For 10 crystals of space group R3m we calculated the density and mean nearest-neighbour distance with PET-OMAD-S, using UPET, and collected the results in the table below. Keep in mind that the mean atomic mass is fixed by the formula alone and is not a calculated result.

```
crystal       density (g/cm³)  mean atomic mass (u)  mean nearest-neighbour distance (Å)
HfSiC2                   7.34                    58                                1.966
ScGaN2                   4.63                    36                                1.987
AlInCdO4                 6.16                    45                                1.996
ScInCdO4                 5.82                    48                                2.108
TaMoN                   13.00                    97                                2.134
Al2GaInBP5               3.45                    40                                2.266
Co2Ni2RuSi10             5.21                    41                                2.301
ScAgS2                   4.50                    54                                2.480
In7As5P2                 5.37                    89                                2.596
Li2Au                    7.13                    70                                2.679
```

As a rule, the density is higher where the mean atomic mass is higher. This is a tendency, not a strict law. Compare ScAgS2 with AlInCdO4. Although ScAgS2 has the higher mean atomic mass (54 u, against 45 u), its density of 4.50 g/cm³ is lower than the 6.16 g/cm³ of AlInCdO4.

The atoms of ScAgS2 are heavier than those of AlInCdO4, but each takes up 20.018 Å³, against 12.248 Å³ in AlInCdO4. That is why ScAgS2 has the lower density. In7As5P2 and HfSiC2 also go against the tendency. The mean atomic mass of In7As5P2 is 89 u and that of HfSiC2 is 58 u, while their densities are 5.37 g/cm³ and 7.34 g/cm³, so the density of In7As5P2 is lower. In7As5P2 has the heavier atoms, yet it is less dense than HfSiC2. The reason is that its atoms take up more room: 27.416 Å³ per atom against 13.043 Å³. TaMoN has the highest density in the table, at 13.00 g/cm³. The lowest density belongs to Al2GaInBP5, at 3.45 g/cm³.